The table lists density and mean nearest-neighbour distance for 12 crystals of space group P6_3mc, calculated with PBEsol in VASP. The mean atomic mass follows directly from the composition and is not a calculation result.

| crystal | mean atomic mass (u) | density (g/cm³) | mean nearest-neighbour distance (Å) |
|---|---|---|---|
| GaAl3N4 | 25.84 | 4.0 | 1.90 |
| Al3InN4 | 31.47 | 4.5 | 1.93 |
| TiCrAlC | 34.71 | 4.8 | 2.16 |
| NbCrAlC | 45.97 | 6.1 | 2.19 |
| MoGe2C3 | 46.21 | 6.3 | 1.98 |
| CrAlMoC | 46.73 | 6.5 | 2.17 |
| CdO | 64.20 | 6.5 | 2.20 |
| Ga3As2P | 65.00 | 5.0 | 2.40 |
| Ga2InAs3 | 79.84 | 5.4 | 2.49 |
| TaInC2 | 79.95 | 8.8 | 2.05 |
| MgTlGe | 100.44 | 6.8 | 2.81 |
| La7Ni3 | 114.84 | 7.1 | 2.82 |

- The highest density in the table belongs to TaInC2 (8.8 g/cm³), the lowest to GaAl3N4 (4.0 g/cm³).
- The data show a tendency for mean atomic mass to increase with density: entries with a higher density mostly have a higher mean atomic mass.
- The tendency does not hold for MoGe2C3 compared with Ga3As2P. With density values of 6.3 g/cm³ and 5.0 g/cm³, their mean atomic masses are 46.21 u and 65.00 u, so the mean atomic mass of MoGe2C3 is lower.
- Density is mean atomic mass over volume per atom. For Ga3As2P the volume per atom is 21.767 Å³, for MoGe2C3 it is 12.171 Å³. That gap is large enough that Ga3As2P is less dense despite its heavier atoms.
- Likewise, CrAlMoC has a higher density than Ga2InAs3 (6.5 g/cm³ against 5.4 g/cm³) and yet a mean atomic mass that is lower (46.73 u against 79.84 u).
- Although its atoms are heavier, Ga2InAs3 is less dense than CrAlMoC. This is because its atoms take up more room, 24.541 Å³ per atom against 11.966 Å³, and the difference in volume outweighs the difference in mass.